# Computed minimum optical phonon frequency and formation energy of selected crystals of space group P6_3/mmc

Here we collect calculated minimum optical phonon frequency and formation energy for 16 crystals of space group P6_3/mmc. The calculations used SevenNet-l3i5 and were run in SevenNet 0.13.0.

```
crystal  min. optical phonon at Γ (cm⁻¹)  formation energy (eV/atom)
KSmO2                                −89                      −2.459
Hf4AlN3                               26                      −1.464
Ti3GaN2                               63                      −1.451
Ti3AlN2                               61                      −1.430
Ti3InN2                               49                      −1.343
TiMoN2                              −156                      −0.953
AlInS3                               −27                      −0.712
HgBiO2                              −151                      −0.633
AlInSe3                              −65                      −0.551
Pd2Si                               −123                      −0.544
CoPtSi                              −123                      −0.467
Ti3Ga                                108                      −0.363
VMn2                                 100                      −0.186
NiSiGe                              −151                       0.201
LiTlCo2                               36                       0.273
LiTlFe2                               22                       0.373
```

The minimum optical phonon frequency and the formation energy do not appear to be related in any clear way for these crystals. Ti3Ga has the highest minimum optical phonon frequency in the table (108 cm⁻¹), and TiMoN2 the lowest (−156 cm⁻¹). The phonon table uses negative numbers to denote imaginary frequencies. Where one occurs, the conclusion is that the structure is not stable in the form given.